### Crystals of three elements and their formation energy and elastic constant C11

The table below lists the formation energy and elastic constant C11 of 11 crystals of three elements, all calculated with PET-OMAD-S in UPET.

| crystal | structure | formation energy (eV/atom) | C11 (GPa) |
|---|---|---|---|
| Ge2Pb3C | I-4m2 | 0.7902 | 73.8 |
| MgZn2Cu | P4/mmm | -0.0829 | 97.6 |
| BaMgAl3 | I-4m2 | -0.1720 | 77.0 |
| TlCuSe2 | I-42d | -0.2055 | 67.5 |
| ReTeS | F-43m | -0.4139 | 126.1 |
| HfInAu | half-Heusler | -0.4281 | 184.6 |
| TaNbP2 | R-3m | -0.5931 | 259.8 |
| Mg4TiN4 | P-43m | -0.6844 | 248.5 |
| LiBS2 | I-42d | -0.8493 | 138.7 |
| K2PdBr4 | P4/mmm | -1.2668 | 26.1 |
| Ca2SbI | R-3m | -1.3344 | 54.2 |

The highest formation energy in the table belongs to Ge2Pb3C, at 0.7902 eV/atom, and the lowest to Ca2SbI, at -1.3344 eV/atom. If we set the elastic constant C11 against the formation energy, no clear pattern emerges for these crystals.